For each of 10 crystals that contain yttrium the table gives mean nearest-neighbour distance, band gap, density and effective hole mass from PBEsol calculations run in VASP.

| crystal | mean nearest-neighbour distance (Å) | band gap (eV) | density (g/cm³) | hole mass (mₑ) |
|---|---|---|---|---|
| Li4YNbN4 (P2/m) | 2.0401 | 1.005 | 4.365 | 0.488 |
| Y2ScAlN4 (Cmmm) | 2.2215 | 0.303 | 5.117 | 0.304 |
| Y7GaN8 (P-6m2) | 2.2573 | 0.957 | 5.161 | 0.318 |
| YSc2AlGaN5 (Cm) | 2.1040 | 0.821 | 5.186 | 0.527 |
| Li2YSbTe4 (P2/m) | 2.9982 | 0.823 | 5.544 | 0.204 |
| YGa4BN6 (P3m1) | 1.8774 | 1.576 | 5.604 | 1.139 |
| LaY3O6 (P3m1) | 2.2964 | 3.983 | 5.981 | 1.088 |
| La2YScO6 (P3m1) | 2.2707 | 3.531 | 6.032 | 2.843 |
| Y2AlGa2N5 (R-3m) | 2.1985 | 0.897 | 6.178 | 0.460 |
| LuYTa2O8 (C2) | 1.9634 | 3.924 | 8.748 | 1.828 |

Sorting by band gap roughly sorts by effective hole mass as well, with larger effective hole masses mostly among crystals of larger band gap. The tendency fails for Y7GaN8 compared with YSc2AlGaN5. Its band gap is larger (0.957 eV against 0.821 eV), but its effective hole mass is smaller (0.318 mₑ against 0.527 mₑ). A further exception is LaY3O6 compared with La2YScO6. The band gap of LaY3O6 (3.983 eV) is larger than that of La2YScO6 (3.531 eV), but its effective hole mass (1.088 mₑ) is smaller than that of La2YScO6 (2.843 mₑ). The 3 crystals that contain oxygen have a mean band gap of 3.813 eV, the others one of 0.912 eV.